For 15 crystals that contain platinum I computed the net spin moments per atom with revTPSS. The calculations were carried out in VASP 6.6.1, and the table summarizes the results. Before these calculations, I had relaxed all structures with PBEsol. Unlike the other columns, the mean atomic mass is not a result of the calculations but is fixed by the formula.

\begin{tabular}{lrrr}
\hline
crystal & structure & net moment per atom (μB) & mean atomic mass (u) \\
\hline
VNi2PtSi4 & Pm & 0.11 & 59.5 \\
MnFePd3Pt3 & P2/m & 1.10 & 126.9 \\
Co4PdPt3 & Pmmm & 1.13 & 115.9 \\
Co3Pd2PtSi3 & Amm2 & 0.27 & 74.3 \\
La4CuPtO8 & Cmmm & 0.00 & 67.3 \\
CoPt & P4/mmm & 0.00 & 127.0 \\
Fe3PtTe3Se & P3m1 & 0.62 & 103.0 \\
VPt4Si3 & Pm & 0.24 & 114.4 \\
FeCoPt & Imm2 & 1.63 & 103.3 \\
Co3Pt2Re3 & P-6m2 & 0.42 & 140.7 \\
MnPt & P4/mmm & 0.00 & 125.0 \\
FeCo2Pt & P2/m & 1.64 & 92.2 \\
Ni3Pt & Cmmm & 0.57 & 92.8 \\
Fe2Co2Ni2PdPt & Pmmm & 1.42 & 81.1 \\
Cr3PtTe3Se & P3m1 & 1.24 & 101.6 \\
\hline
\end{tabular}

I see no systematic connection between the net spin moment per atom and the mean atomic mass in these data. I find a clear difference in net spin moment per atom between FeCo2Pt and Ni3Pt, 1.64 μB against 0.57 μB, even though their mean atomic masses are close at 92.2 u and 92.8 u.